Below are mean nearest-neighbour distance, formation energy and maximum zone-centre phonon frequency without LO shift of 6 crystals of space group P2/c. None of the values is measured. They were computed in MACE with MACE-MPA-0+D3(BJ). Mean atomic mass comes from the chemical formula, not from the calculations.

```
crystal  mean nearest-neighbour distance (Å)  mean atomic mass (u)  formation energy (eV/atom)  max. phonon at Γ, no LO shift (cm⁻¹)
NbBiO4                                 2.010                 60.98                     -2.2827                                   733
MgCdCl4                                2.539                 46.42                     -1.6914                                   297
ZnSnO3                                 2.017                 46.42                     -1.6224                                   631
YNbO4                                  1.988                 40.97                     -3.3116                                   765
Zn2SO4                                 1.667                 32.40                     -1.3100                                  1057
Mg2SO4                                 1.651                 20.67                     -1.7722                                  1091
```

The largest mean nearest-neighbour distance belongs to MgCdCl4, at 2.539 Å. The smallest belongs to Mg2SO4, at 1.651 Å. The two orders are mirror images. The first crystal by mean nearest-neighbour distance is the last by maximum zone-centre phonon frequency without LO shift, and so on through the table.